This table holds calculated ionisation energy and minimum direct gap for 8 single layers. I ran the calculations in Quantum ESPRESSO at the HSE06 level. Before the calculations, the crystal structures had been relaxed with r2SCAN+D3(BJ).

| crystal | ionisation energy (eV) | minimum direct gap (eV) |
|---|---|---|
| BeCl2 | 8.5 | 7.8 |
| ZrS2 | 7.1 | 2.6 |
| SiP | 6.3 | 2.7 |
| TiS3 | 5.8 | 1.1 |
| ScAlCl6 | 9.0 | 5.4 |
| ZrNCl | 7.4 | 3.2 |
| MoS2 | 6.4 | 2.3 |
| CdCl2 | 8.9 | 5.2 |

The minimum direct gap of BeCl2, 7.8 eV, is the largest in the table, and that of TiS3, 1.1 eV, is the smallest. Crystals with a higher ionisation energy mostly have a larger minimum direct gap as well. The tendency does not hold for ZrS2 and SiP. The ionisation energy of ZrS2 is higher (7.1 eV against 6.3 eV), but its minimum direct gap (2.6 eV) is smaller than that of SiP (2.7 eV). For the crystals that contain chlorine, 4 in all, the minimum direct gap averages 5.4 eV, while the others average 2.2 eV.